Results for crystals that contain nitrogen: volume per atom, formation energy and density

Below are the calculated volume per atom, formation energy and density of 11 crystals that contain nitrogen. The calculations used PBEsol as implemented in Quantum ESPRESSO 7.5. The mean atomic mass is not a result of the calculations, but follows directly from the chemical formula.

```
crystal,structure,volume per atom (Å³),formation energy (eV/atom),density (g/cm³),mean atomic mass (u)
Ti2NbN3,Immm,9.711,-1.719,6.574,38
ScTiN2,P-3m1,10.125,-2.031,4.955,30
TiMoCN,Pm,9.836,-0.893,7.168,42
Cr6Cu2CN,Fm-3m,10.616,0.025,7.275,47
HfTi2CN2,Imm2,10.294,-1.628,8.448,52
Ta3CN2,Ama2,11.454,-1.024,14.084,97
MoN,wurtzite,11.513,-0.323,7.930,55
ZnGe2SnN4,Cm,13.351,0.050,5.991,48
TiMoN2,R-3m,9.532,-1.165,7.483,43
Hf3NbN4,Pmmm,11.164,-1.776,12.725,86
TiMoN2,Pmm2,9.584,-1.298,7.443,43
```

In most pairs of crystals, the one with the higher mean atomic mass also has the larger volume per atom. The comparison of TiMoN2 (R-3m) with ScTiN2 runs against the tendency: the mean atomic mass of TiMoN2 (R-3m) is higher (43 u against 30 u), whereas its volume per atom is smaller (9.532 Å³ against 10.125 Å³). The same kind of deviation appears for Hf3NbN4 and ZnGe2SnN4. With 86 u, Hf3NbN4 has the higher mean atomic mass of the two (against 48 u for ZnGe2SnN4), and yet its volume per atom of 11.164 Å³ is smaller than the value of 13.351 Å³ for ZnGe2SnN4.